**Comparison of static permittivity, density and birefringence across crystals that contain bromine**

The following values of static permittivity, density and birefringence were computed for 7 crystals that contain bromine. All calculations were performed with PBEsol in VASP.

```
crystal           static relative permittivity  density (g/cm³)  birefringence, extraordinary less ordinary index
KAgBr2 (P-3m1)                            8.21            4.532                                            −0.099
Li2CuBr3 (P-3m1)                         21.81            4.545                                            −0.085
Rb3BrCl2 (P-3m1)                          5.36            3.075                                            −0.001
Cs2SeBr6 (Fm-3m)                          8.08            4.498                                             0.000
Li3AgBr4 (Pm-3m)                         16.80            4.391                                             0.000
NaAgBr2 (P4/mmm)                         11.41            5.031                                             0.005
CaBr2 (rutile)                            7.66            3.375                                             0.028
```

The density ranges from 3.075 g/cm³ for Rb3BrCl2 to 5.031 g/cm³ for NaAgBr2. If the crystals are compared pairwise, the one with the higher static permittivity mostly also has the higher density. If Li3AgBr4 is compared with KAgBr2, the tendency is seen to be reversed. The static permittivity of Li3AgBr4 (16.80) is higher than that of KAgBr2 (8.21), whereas its density (4.391 g/cm³) is lower than that of KAgBr2 (4.532 g/cm³). For the 3 crystals that contain silver, the density averages 4.651 g/cm³. The remaining crystals average 3.873 g/cm³.